This page collects calculated density of states near the Fermi level, formation energy and mean nearest-neighbour distance for 10 crystals of space group Pmm2. The calculations used PBEsol in GPAW.

| crystal | DOS within 0.2 eV of the Fermi level (states/eV per atom) | formation energy (eV/atom) | mean nearest-neighbour distance (Å) |
|---|---|---|---|
| Li2ScTa | 0.8 | 0.3936 | 2.7496 |
| CdCuSeS | 0.7 | -0.3139 | 2.3459 |
| ZrSiSnC | 0.7 | 0.3055 | 2.1726 |
| Co2Ni2As3P | 0.6 | -0.3608 | 2.3321 |
| V2SiSnH2 | 0.5 | -0.1476 | 2.0664 |
| ZrNb3N4 | 0.4 | -1.4780 | 2.1896 |
| Zn3In2Pt3 | 0.3 | -0.3385 | 2.6721 |
| AlCu6Ge | 0.3 | -0.1186 | 2.5654 |
| Cu6SiSn | 0.2 | -0.0508 | 2.5390 |
| WMoC2 | 0.2 | -0.2358 | 2.1830 |

The formation energy does not follow the mean nearest-neighbour distance in any obvious way. Li2ScTa has the largest mean nearest-neighbour distance here (2.7496 Å). V2SiSnH2 has the smallest (2.0664 Å). ZrNb3N4 and WMoC2 have nearly the same mean nearest-neighbour distance, 2.1896 Å and 2.1830 Å. Their formation energy differs clearly: -1.4780 eV/atom against -0.2358 eV/atom.